**Data brief: distance to the site's neighbours and density of states near the Fermi level of point defects in crystals that contain rhodium**

For 10 point defects in crystals that contain rhodium, the distance to the site's neighbours and density of states near the Fermi level were calculated with PBEsol using VASP. The results are tabulated below.

| crystal | crystal structure | defect | mean distance to neighbours (Å) | DOS within 0.4 eV of the Fermi level (states/eV per atom) |
|---|---|---|---|---|
| BaRh2As2 | I4/mmm | 10% Pt | 2.51 | 0.7 |
| RhB | NiAs type | P-doped, cell of 32 atoms | 2.25 | 0.2 |
| TiRh2W | P4/mmm | 12.5% Mo | 2.74 | 0.9 |
| Ti2Al2RhRu3 | P4/mmm | Pd-doped, cell of 32 atoms | 2.84 | 0.5 |
| Al6Ni5Rh | P4/mmm | 16.7% Si | 2.40 | 0.4 |
| PtRhRu2 | Pmm2 | 6.25% Au | 2.75 | 1.3 |
| Al4Ni3Rh | P4/mmm | Cu-doped, cell of 32 atoms | 2.50 | 0.4 |
| BaRh2 | cubic Laves | Rb-doped, cell of 24 atoms | 3.28 | 1.5 |
| CoRh | R-3m | Cu-doped, cell of 32 atoms | 2.61 | 1.4 |
| Rh | fcc | Cu-doped, cell of 27 atoms | 2.67 | 1.4 |

Rb-doped BaRh2 had the highest density of states near the Fermi level, at 1.5 states/eV per atom, and P-doped RhB the lowest, at 0.2 states/eV per atom. Crystals with a higher density of states near the Fermi level mostly had a larger distance to the site's neighbours as well. Cu-doped CoRh (density of states near the Fermi level 1.4 states/eV per atom, distance to the site's neighbours 2.61 Å) and Pd-doped Ti2Al2RhRu3 (density of states near the Fermi level 0.5 states/eV per atom, distance to the site's neighbours 2.84 Å) did not fit: the crystal with the higher density of states near the Fermi level had the smaller distance to the site's neighbours. Averaged over the 3 crystals that contain aluminium, the density of states near the Fermi level was 0.4 states/eV per atom, against 1.1 states/eV per atom for the rest.